## Data for sheets that contain chlorine: minimum direct gap and electron affinity

The 15 sheets that contain chlorine below are listed with their minimum direct gap and electron affinity, computed by LDA in GPAW. Crystal structures were relaxed beforehand with PBE+D3(BJ).

\begin{tabular}{lrrr}
\hline
crystal & form & minimum direct gap (eV) & electron affinity (eV) \\
\hline
MgCl2 & 3 layers & 5.485 & 2.8 \\
MgZnCl4 & single layer & 4.402 & 3.8 \\
YCl3 & 2 layers & 4.536 & 3.9 \\
AlAgCl4 & 4 layers & 2.814 & 4.0 \\
AlGaCl6 & 2 layers & 3.704 & 4.4 \\
MgCdCl4 & 3 layers & 3.783 & 4.5 \\
ZnCdCl4 & 3 layers & 3.618 & 4.5 \\
ZnCd2Cl6 & 2 layers & 3.664 & 4.5 \\
CdCl2 & turned 180°, Cl over Cd & 3.544 & 4.7 \\
LiGaCl4 & 2 layers & 3.081 & 4.9 \\
BiClO & 2 layers & 2.906 & 5.0 \\
InAgCl4 & 2 layers & 1.722 & 5.1 \\
CdHgCl4 & 2 layers & 2.446 & 5.4 \\
ZrTiN2Cl2 & 2 layers & 1.531 & 5.9 \\
TiCdCl6 & 2 layers & 1.898 & 6.1 \\
\hline
\end{tabular}

TiCdCl6 has the largest electron affinity in the table, 6.1 eV. The smallest is that of MgCl2, 2.8 eV. Crystals with a larger electron affinity tend to have a smaller minimum direct gap. A deviation: MgCdCl4 has electron affinity 4.5 eV and minimum direct gap 3.783 eV, while AlAgCl4 has electron affinity 4.0 eV and minimum direct gap 2.814 eV. Although the electron affinity of MgCdCl4 is larger, its minimum direct gap is larger. Averaged over the 3 crystals that contain magnesium, the electron affinity is 3.7 eV. The average over the others is 4.9 eV.